Crystals that contain cobalt: computed net spin moment per atom and density of states near the Fermi level

For 9 crystals that contain cobalt, net spin moment per atom and density of states near the Fermi level were calculated with PBE in CP2K. The table sums up what came out. The geometries were taken as relaxed with PBEsol, a different method from the one used for these results.

\begin{tabular}{lrr}
\hline
crystal & net moment per atom (μB) & DOS within 0.2 eV of the Fermi level (states/eV per atom) \\
\hline
FeCo (R-3m) & 2.07 & 1.0 \\
AlFe3Co2 (P4/mmm) & 1.73 & 0.8 \\
Co3Ru2Mo (P3m1) & 0.60 & 1.1 \\
Co3Ge2 (P-6m2) & 0.45 & 0.8 \\
K3CoF6 (Fm-3m) & 0.40 & 0.8 \\
CrCo3Si4 (R3) & 0.19 & 0.8 \\
MnAl5Co2Ni2 (P4/mmm) & 0.16 & 0.5 \\
Al4Co2NiAg (Pmmm) & 0.14 & 0.4 \\
Al3CoCu2 (P4/mmm) & 0.10 & 0.3 \\
\hline
\end{tabular}

For net spin moment per atom, the range runs from 0.10 μB for Al3CoCu2 up to 2.07 μB for FeCo. In most cases a larger net spin moment per atom goes along with a higher density of states near the Fermi level. Compare FeCo with Co3Ru2Mo: FeCo has the larger net spin moment per atom, 2.07 μB against 0.60 μB, and still its density of states near the Fermi level is lower, 1.0 states/eV per atom against 1.1 states/eV per atom.